## Table: elastic constant C44, density and estimated Vickers hardness of crystals of three elements

Calculated elastic constant C44, density and estimated Vickers hardness for 7 crystals of three elements are tabulated here. Method: MACE-MPA-0, program: MACE.

\begin{tabular}{lrrrr}
\hline
crystal & structure & C44 (GPa) & density (g/cm³) & estimated Vickers hardness (GPa) \\
\hline
GaInSb2 & R3m & 18.1 & 5.39 & 3 \\
GeSn2C & P-4m2 & 34.0 & 6.01 & 4 \\
In3AsP2 & I-4m2 & 35.6 & 4.82 & 4 \\
GaInAs2 & P-4m2 & 36.4 & 5.20 & 4 \\
Al2BN3 & P3m1 & 95.0 & 3.25 & 14 \\
Al5GaN6 & P31m & 97.0 & 3.68 & 16 \\
Ga4InN5 & I-4 & 126.6 & 6.20 & 13 \\
\hline
\end{tabular}

In most cases a higher elastic constant C44 comes with a higher estimated Vickers hardness. Ga4InN5 and Al2BN3 run against this: Ga4InN5 has the higher elastic constant C44 (126.6 GPa against 95.0 GPa), yet its estimated Vickers hardness is lower, 13 GPa against 14 GPa. The elastic constant C44 spans 18.1 GPa (GaInSb2) to 126.6 GPa (Ga4InN5).